I ran PET-OMAD-S+D3(BJ) calculations in UPET 0.3.1 for 11 crystals that contain antimony, and the table collects the resulting volume per atom, density and transverse speed of sound.

| crystal | structure | volume per atom (Å³) | density (g/cm³) | transverse speed of sound (km/s) |
|---|---|---|---|---|
| Al8Sb6AsP | Amm2 | 26.2 | 4.171 | 2.668 |
| AlSb | wurtzite | 28.2 | 4.386 | 2.504 |
| Al3GaSb2As2 | Pm | 24.9 | 4.538 | 2.642 |
| Al2In2SbAs2P | P1 | 25.2 | 4.829 | 2.420 |
| Al2GaInSb4 | P1 | 29.2 | 5.152 | 2.226 |
| AlIn2Sb3 | C222_1 | 31.5 | 5.468 | 1.997 |
| In6Sb2AsP3 | P31m | 27.8 | 5.477 | 2.036 |
| In6SbAs4P | Pm | 27.8 | 5.678 | 2.051 |
| GaInSb2 | F-43m | 30.4 | 5.845 | 1.990 |
| GaIn2Sb2As | Imm2 | 29.2 | 5.852 | 1.932 |
| Li2BiSbO6 | R3 | 11.4 | 6.403 | 2.211 |

In most cases, a crystal whose transverse speed of sound is higher has a density that is lower. Li2BiSbO6 goes against this. Its transverse speed of sound is higher than that of AlIn2Sb3 (2.211 km/s against 1.997 km/s), yet its density is higher (6.403 g/cm³ against 5.468 g/cm³). The highest transverse speed of sound in the table belongs to Al8Sb6AsP (2.668 km/s), and the lowest to GaIn2Sb2As (1.932 km/s).